Using VASP with r2SCAN+rVV10, the minimum direct gap and ionisation energy of 10 films that contain tellurium were calculated, and they are listed in the following table. All structures used here had first been relaxed with PBE.

| crystal | crystal structure | film | minimum direct gap (eV) | ionisation energy (eV) |
|---|---|---|---|---|
| BaTe(110) | rock salt | 12.5 Å | 1.515 | 4.032 |
| Ge2Sb2Te5(010) | Cm | 12.2 Å | 0.647 | 4.705 |
| GeSnTeSe(11-20) | R3m | 19.1 Å | 0.617 | 4.789 |
| Pb5TeS4(110) | C2/m | 8.2 Å | 1.387 | 4.832 |
| PbTe(001) | rock salt | 19.7 Å | 1.322 | 4.873 |
| Tl2CdSnTe4(100) | I-42m | 4.3 Å | 1.122 | 5.400 |
| CdTe(10-10) | wurtzite | 8.1 Å | 1.725 | 5.604 |
| MgZnTe2(11-20) | P3m1 | 11.2 Å | 2.538 | 5.804 |
| Mg2BeCd2Te5(11-20) | R3m | 9.0 Å | 2.361 | 5.830 |
| Zn4TeSe2S(11-20) | P3m1 | 6.1 Å | 2.522 | 5.976 |

The largest minimum direct gap belongs to MgZnTe2(11-20), at 2.538 eV, while GeSnTeSe(11-20) has the smallest, at 0.617 eV. As a tendency, the ionisation energy increases with the minimum direct gap, so crystals with a larger minimum direct gap mostly show a higher ionisation energy. Compared with Tl2CdSnTe4(100), BaTe(110) has a larger minimum direct gap (1.515 eV against 1.122 eV) but a lower ionisation energy (4.032 eV against 5.400 eV), which runs against the trend.